We look at 10 crystals that contain iodine. The table gives their formation energy and degree of spin polarisation near the Fermi level. The values were calculated in VASP 6.6.1 with PBE+D3(BJ).

\begin{tabular}{lrrr}
\hline
crystal & structure & formation energy (eV/atom) & degree of spin polarisation (\%) \\
\hline
VSbI4Cl4 & Pmmm & -0.79 & 34.44 \\
TiVI6 & P-31m & -0.96 & 54.90 \\
ScVI6 & P-31m & -1.15 & 99.86 \\
ScVAs3I3 & Pm & -0.49 & 67.45 \\
ScVAs2I2 & Cm & -0.65 & 54.42 \\
VAlAs2I2 & Cm & -0.27 & 18.92 \\
Fe2AsI & P4mm & 0.01 & 9.32 \\
OsI2Br2 & Cmmm & -0.30 & 11.72 \\
VSbAs2I2 & P-6m2 & -0.09 & 34.15 \\
LaCeTeI2 & R3m & -1.58 & 67.14 \\
\hline
\end{tabular}

Sort the crystals by formation energy. The degree of spin polarisation near the Fermi level then mostly falls. So a higher formation energy tends to mean a lower degree of spin polarisation near the Fermi level. The trend fails for ScVAs3I3 and VSbI4Cl4. Their formation energy values are -0.49 eV/atom and -0.79 eV/atom. Their degree of spin polarisation near the Fermi level values are 67.45 % and 34.44 %. The degree of spin polarisation near the Fermi level of ScVAs3I3 is higher, although its formation energy is higher. Of all the crystals, ScVI6 has the highest degree of spin polarisation near the Fermi level. It is 99.86 %. At the other end stands Fe2AsI, with 9.32 %.